# Calculated volume per atom, Debye temperature and elastic constant C44 of crystals of three elements

Below are 16 crystals of three elements with their volume per atom, Debye temperature and elastic constant C44. The values come from PET-OMAD-S calculations run in UPET 0.3.1.

| crystal | structure | volume per atom (Å³) | elastic Debye temperature (K) | C44 (GPa) |
|---|---|---|---|---|
| Ti2MoN3 | I4/mmm | 9.51 | 658.67 | 77.59 |
| MgZnCu6 | P4/mmm | 12.26 | 361.19 | 79.45 |
| Ta3SiC2 | P6_3/mmc | 12.63 | 412.68 | 189.69 |
| MgSnN2 | P3m1 | 14.04 | 472.35 | 49.82 |
| SrZrO3 | cubic perovskite | 14.07 | 559.00 | 69.55 |
| AlCuAg | P3m1 | 14.57 | 355.29 | 52.65 |
| PdPtSi | half-Heusler | 15.09 | 250.14 | 45.21 |
| TaNb2Ru3 | P4/mmm | 15.49 | 303.85 | 56.49 |
| ScHfRu2 | P4/mmm | 16.14 | 341.49 | 53.90 |
| GaCd3N | Pm-3m | 18.72 | 179.76 | 11.18 |
| Pb2NCl | R-3m | 22.05 | 191.10 | 31.06 |
| SiPb2C | P-4m2 | 23.59 | 218.02 | 34.08 |
| Mo6SbTe8 | R-3 | 24.19 | 182.32 | 27.30 |
| Pb4CCl4 | I4/mmm | 24.36 | 90.41 | 1.58 |
| Ga5Sb4As | R3m | 27.33 | 244.16 | 24.08 |
| CsMgBi | P4/nmm | 37.28 | 137.90 | 7.61 |

Where the Debye temperature is higher, the volume per atom is mostly smaller. Ga5Sb4As and GaCd3N go against this. Although Ga5Sb4As has the higher Debye temperature of the two (244.16 K and 179.76 K), its volume per atom of 27.33 Å³ is larger than the 18.72 Å³ of GaCd3N. Among these crystals, CsMgBi has the largest volume per atom (37.28 Å³) and Ti2MoN3 the smallest volume per atom (9.51 Å³).